The table below lists the effective hole mass, effective electron mass and band gap of 6 crystals of space group Pmm2, as calculated with LDA in SIESTA. The structures on which these results rest had been relaxed with r2SCAN beforehand. The mean atomic mass is given for reference. It is determined by the formula rather than by the calculations.

\begin{tabular}{lrrrr}
\hline
crystal & hole mass (mₑ) & electron mass (mₑ) & band gap (eV) & mean atomic mass (u) \\
\hline
TaVO5 & 2.294 & 2.03 & 0.81 & 44.56 \\
Zr2SnPbO6 & 0.570 & 0.37 & 1.48 & 60.44 \\
Mg2ZnHgTe3S & 0.529 & 0.10 & 0.58 & 91.18 \\
MnCd3Te4 & 0.219 & 0.11 & 0.80 & 112.82 \\
Al2SbAs & 0.188 & 0.14 & 0.91 & 62.66 \\
Zn2Cd4Te5Se & 0.128 & 0.05 & 0.54 & 108.11 \\
\hline
\end{tabular}

Of the crystals in the table, Zr2SnPbO6 has the largest band gap, at 1.48 eV, and Zn2Cd4Te5Se the smallest, at 0.54 eV. A larger effective electron mass is generally accompanied by a larger band gap in this table. One exception is TaVO5. Its effective electron mass of 2.03 mₑ exceeds the 0.37 mₑ of Zr2SnPbO6, while its band gap, at 0.81 eV, is smaller than that of Zr2SnPbO6, at 1.48 eV. If we separate the 3 crystals that contain tellurium from the rest, we find a mean band gap of 0.64 eV for them and of 1.07 eV for the others.